# Table of mean nearest-neighbour distance and density for crystals of space group Pmm2

Listed here are 12 crystals of space group Pmm2 with their mean nearest-neighbour distance and density. The values come from calculations with GFN1-xTB, run in tblite 0.8.0.

| crystal | mean nearest-neighbour distance (Å) | density (g/cm³) |
|---|---|---|
| WMo3Se8 | 2.56 | 7.74 |
| NbW2MoS8 | 2.41 | 6.62 |
| NbMo3S8 | 2.44 | 5.09 |
| Si2Ge3Sn3 | 2.54 | 4.89 |
| Si3GeSn4 | 2.56 | 4.78 |
| AlGaAsP | 2.41 | 3.79 |
| Si6SnC5 | 2.00 | 3.73 |
| GaB3PN3 | 1.56 | 3.03 |
| Al5GaAsP5 | 2.40 | 2.79 |
| InB7P8 | 1.91 | 2.67 |
| GaB7P8 | 1.92 | 2.31 |
| AlB7P8 | 1.89 | 2.13 |

The density and the mean nearest-neighbour distance mostly rise together in this table. NbW2MoS8 runs against this tendency: its density of 6.62 g/cm³ is higher than that of Si3GeSn4 (4.78 g/cm³), yet its mean nearest-neighbour distance, 2.41 Å, is smaller than the 2.56 Å of Si3GeSn4.